Results for crystals of space group Pmn2_1: shear modulus and transverse speed of sound

The 13 crystals of space group Pmn2_1 in the following table were each treated with PET-OMat-S in UPET 0.3.1, and the table shows the calculated shear modulus and transverse speed of sound.

\begin{tabular}{lrr}
\hline
crystal & shear modulus (GPa) & transverse speed of sound (km/s) \\
\hline
Ga4CdAu & 7.9 & 0.99 \\
Pd2GePb & 27.0 & 1.60 \\
ScTaSn2 & 27.9 & 1.79 \\
K2Na2PCl & 6.7 & 1.94 \\
GaNi2Sb & 34.0 & 2.03 \\
Al2NiPt & 49.0 & 2.32 \\
GaAlSb2 & 28.0 & 2.44 \\
NiPdB2 & 54.5 & 2.57 \\
TiWO5 & 60.4 & 3.30 \\
ZrCoSi2 & 67.8 & 3.36 \\
Zn3TeN4 & 70.9 & 3.42 \\
V3O2F4 & 47.0 & 3.44 \\
GaAlN2 & 117.9 & 5.04 \\
\hline
\end{tabular}

- There is a general tendency for the shear modulus to rise with the transverse speed of sound: a higher transverse speed of sound mostly goes with a higher shear modulus.
- V3O2F4 and TiWO5 go against this tendency. The transverse speed of sound is higher for V3O2F4 (3.44 km/s) than for TiWO5 (3.30 km/s), whereas the shear modulus of V3O2F4, 47.0 GPa, is lower than that of TiWO5, 60.4 GPa.
- K2Na2PCl likewise does not follow the trend when set against Pd2GePb. Its transverse speed of sound is higher (1.94 km/s versus 1.60 km/s), whereas its shear modulus is lower (6.7 GPa versus 27.0 GPa).